# Maximum atomic spin moment and maximum gap near the Fermi level of point defects in crystals that contain oxygen

This table holds calculated values of maximum atomic spin moment and maximum gap near the Fermi level for 6 point defects in crystals that contain oxygen. The calculations used r2SCAN+D3(BJ)-ATM and were run in the unnamed code. Structures used here come from earlier relaxations with HSE06.

```
crystal    crystal structure                      defect  max. spin moment of an atom (μB)  max. gap near the Fermi level (eV)
Li7TaO6                   R3  Zn-doped, cell of 28 atoms                              0.11                                3.04
ZrO2                  Pca2_1  Sb-doped, cell of 48 atoms                              0.19                                2.09
SnO2                    Pbcn  Cd-doped, cell of 24 atoms                              0.29                                1.54
BaLa2PdO5             P4/mbm   P-doped, cell of 36 atoms                              0.31                                1.36
SrZrO3                  Pnma                     4.17% P                              0.49                                1.61
Ba2LaNbO6               C2/m   P-doped, cell of 40 atoms                              0.50                                1.46
```

The maximum atomic spin moment is largest for P-doped Ba2LaNbO6 at 0.50 μB and smallest for Zn-doped Li7TaO6 at 0.11 μB. As the maximum atomic spin moment grows, the maximum gap near the Fermi level tends to fall, though not in every case. SrZrO3 with 4.17% P and Cd-doped SnO2 go against this tendency. SrZrO3 with 4.17% P has the larger maximum atomic spin moment (0.49 μB against 0.29 μB), yet its maximum gap near the Fermi level, 1.61 eV, is larger than that of Cd-doped SnO2, 1.54 eV.